Results for volume per atom, elastic constant C13 and shear modulus of elemental crystals

Calculated values of the volume per atom, elastic constant C13 and shear modulus are reported here for 12 elemental crystals. All calculations were carried out in MACE at the MACE-MPA-0 level.

| crystal | volume per atom (Å³) | C13 (GPa) | shear modulus (GPa) |
|---|---|---|---|
| Al (P6_3/mmc) | 16.463 | 58 | 25.0 |
| Ru (hcp) | 13.865 | 198 | 215.4 |
| Cu (hcp) | 12.045 | 75 | 46.2 |
| Si (P6_3/mmc) | 20.499 | 32 | 53.1 |
| Bi (R-3m) | 36.967 | 27 | 6.9 |
| Sc (hcp) | 24.322 | 25 | 28.4 |
| Be (hcp) | 7.759 | 89 | 132.9 |
| Os (hcp) | 14.241 | 210 | 295.8 |
| Na (hcp) | 36.466 | 4 | 3.3 |
| Hf (hcp) | 22.423 | 90 | 50.5 |
| Zn (hcp) | 15.183 | 44 | 22.2 |
| Ni (hcp) | 10.897 | 118 | 83.7 |

The shear modulus ranges from 3.3 GPa for Na to 295.8 GPa for Os. Crystals with a higher elastic constant C13 tend to have a higher shear modulus as well. One exception is given by Al, whose elastic constant C13 (58 GPa) is higher than that of Si (32 GPa) while its shear modulus (25.0 GPa) is lower than that of Si (53.1 GPa).